The table below lists the band gaps of 15 crystals that contain copper, as calculated with r2SCAN+D4 in VASP 6.6.1. The crystal structures used here had previously been relaxed with PBEsol. The column of mean atomic mass is given for reference and follows from the formula alone. It cannot be concluded from these calculations that all of the crystals can be prepared, and some of them exist only on paper.

| crystal | mean atomic mass (u) | band gap (eV) |
|---|---|---|
| La2CuAuSe4 (Pma2) | 106.8 | 1.26 |
| In3Cu3Ag4 (Amm2) | 96.7 | 0.00 |
| La2CuAgSe4 (Pma2) | 95.6 | 1.29 |
| Cu3Te2 (P4mm) | 89.2 | 0.00 |
| Cu2AgBr3 (I-4m2) | 79.1 | 0.79 |
| CuBiO2 (P4mm) | 76.1 | 0.00 |
| CuSbSeO (R3m) | 70.1 | 0.46 |
| In2CuAgS4 (P-4m2) | 66.2 | 0.41 |
| BaCu2S2 (I4/mmm) | 65.7 | 0.67 |
| Cu5TeS4 (Cm) | 57.4 | 0.00 |
| BaSrCuO3 (Imm2) | 56.1 | 0.00 |
| KCu3O2 (R-3m) | 43.6 | 1.57 |
| Cu4SiCS6 (C2) | 40.6 | 0.84 |
| Al2Cu (I4/mcm) | 39.2 | 0.00 |
| InCuH2O2 (C2) | 35.4 | 0.00 |

Within this set, the band gap cannot be inferred from the mean atomic mass in any clear way.